Calculated mean nearest-neighbour distance, band gap and density for crystals that contain zirconium

For 7 crystals that contain zirconium, the mean nearest-neighbour distance, band gap and density given here were computed with PBE, using the unnamed plane-wave code. No calculation lies behind the mean atomic mass, which is determined by the composition given in the formula. Band gaps calculated with PBE are usually smaller than measured ones. Because PBE usually overestimates volumes slightly, the densities it gives are slightly too low.

| crystal | structure | mean nearest-neighbour distance (Å) | band gap (eV) | mean atomic mass (u) | density (g/cm³) |
|---|---|---|---|---|---|
| ZrTiN2 | P4/nmm | 2.13 | 0.00 | 41.8 | 6.3 |
| Zr3TiAl3Si | Pm | 2.84 | 0.00 | 53.8 | 4.9 |
| Ca3ZrAs2C | P-6m2 | 2.64 | 0.00 | 53.3 | 3.6 |
| Zr2HfTiO8 | P1 | 2.00 | 3.14 | 44.7 | 6.4 |
| ZrW2N3 | P3m1 | 1.99 | 0.00 | 83.5 | 10.7 |
| ZrS2 | Pca2_1 | 2.54 | 0.98 | 51.8 | 4.2 |
| ZrHf3N2 | Amm2 | 2.24 | 0.00 | 109.1 | 11.5 |

The density and the mean nearest-neighbour distance largely move against each other, and a smaller mean nearest-neighbour distance is found mostly among the crystals whose density is higher. Compare ZrHf3N2 with Zr2HfTiO8. The former has the higher density, 11.5 g/cm³ against 6.4 g/cm³, but its mean nearest-neighbour distance is larger, 2.24 Å against 2.00 Å. Of the crystals in the table, Zr3TiAl3Si has the largest mean nearest-neighbour distance, at 2.84 Å, and ZrW2N3 has the smallest, at 1.99 Å.